The table below holds the effective electron mass and refractive index of 12 crystals of space group Cm. All values were calculated with r2SCAN in the unnamed code.

| crystal | electron mass (mₑ) | long-wavelength refractive index |
|---|---|---|
| Ga4Te2Se3S | 0.385 | 2.5 |
| Zn2AlAgSe3S | 0.161 | 2.5 |
| Mg2Cd2Te3S | 0.178 | 2.4 |
| Zn2AlAgSO3 | 0.236 | 2.2 |
| CaMg2ZnCd2S6 | 0.244 | 2.1 |
| LuYO3 | 1.124 | 2.0 |
| NbIn2SbO8 | 0.382 | 2.0 |
| Mg2Zn3CdO6 | 0.250 | 2.0 |
| Al2GaInO6 | 0.321 | 1.9 |
| Al2SiGeO7 | 0.459 | 1.7 |
| NaLi2TaSe3S | 1.515 | 1.7 |
| Na2LiTaSe3S | 1.688 | 1.6 |

The refractive index and the effective electron mass tend to move in opposite directions across the table. An exception is Ga4Te2Se3S: its refractive index is higher than that of CaMg2ZnCd2S6 (2.5 against 2.1), yet its effective electron mass is larger (0.385 mₑ against 0.244 mₑ).